# Lattice parameter a, density and formation energy computed for crystals of space group F-43m that contain selenium

Values of lattice parameter a, density and formation energy for 7 crystals of space group F-43m that contain selenium follow. They were calculated with PET-OMAD-S in UPET.

| crystal | a (Å) | density (g/cm³) | formation energy (eV/atom) |
|---|---|---|---|
| In5AuSe8 | 11.3242 | 6.416 | −0.43 |
| In5AgSe8 | 11.3404 | 5.983 | −0.46 |
| In5CuSe8 | 11.1935 | 6.012 | −0.46 |
| LiIn5Se8 | 11.2859 | 5.604 | −0.59 |
| MgIn4CdSe8 | 11.3344 | 5.600 | −0.61 |
| Zn2SeS | 10.9919 | 4.837 | −0.74 |
| Y4MgZnSe8 | 11.4427 | 4.775 | −1.60 |

Across the table, lattice parameter a and density vary without a clear relation. Moving one element down its group does not shift the lattice parameter a in one direction: In5CuSe8 11.1935 Å, In5AgSe8 11.3404 Å, In5AuSe8 11.3242 Å.